Crystals that contain palladium, densities of states near the Fermi level from calculation

The table lists the calculated densities of states near the Fermi level of 16 crystals that contain palladium, obtained with r2SCAN+rVV10 in VASP. The calculations use structures relaxed earlier with PBEsol. The column for mean atomic mass reflects the formula alone, not the calculations.

| crystal | structure | mean atomic mass (u) | DOS within 0.2 eV of the Fermi level (states/eV per atom) |
|---|---|---|---|
| Pd2SiGe | P2_1 | 78 | 0.282 |
| PdPt2Si | P2_1/m | 131 | 0.402 |
| Ni3Pd3Si2Ge | P-6 | 69 | 0.235 |
| TiPdSi2 | Pmn2_1 | 53 | 0.371 |
| PdPtSi2 | Pmn2_1 | 89 | 0.215 |
| MnCoNi3Pd3 | P-4m2 | 76 | 0.567 |
| NiPdGe2 | P2_1/m | 78 | 0.329 |
| Ti3Pd5 | P4/mmm | 84 | 0.604 |
| Au3Pd3Sn2 | Amm2 | 143 | 0.418 |
| PdPt5SiGe2 | Amm2 | 139 | 0.198 |
| AgAuPdSn | Pm | 132 | 0.359 |
| PdSi | Pmmn | 67 | 0.228 |
| PdF2 | P4_2/mnm | 48 | 0.784 |
| AlFe4Pd2Bi | R3m | 84 | 0.409 |
| YAlPd | P-62m | 74 | 0.632 |
| NiAgPdSn | Amm2 | 98 | 0.436 |

PdPt5SiGe2 has the lowest density of states near the Fermi level (0.198 states/eV per atom), and PdF2 the highest (0.784 states/eV per atom). Here density of states near the Fermi level gives no clear indication of mean atomic mass.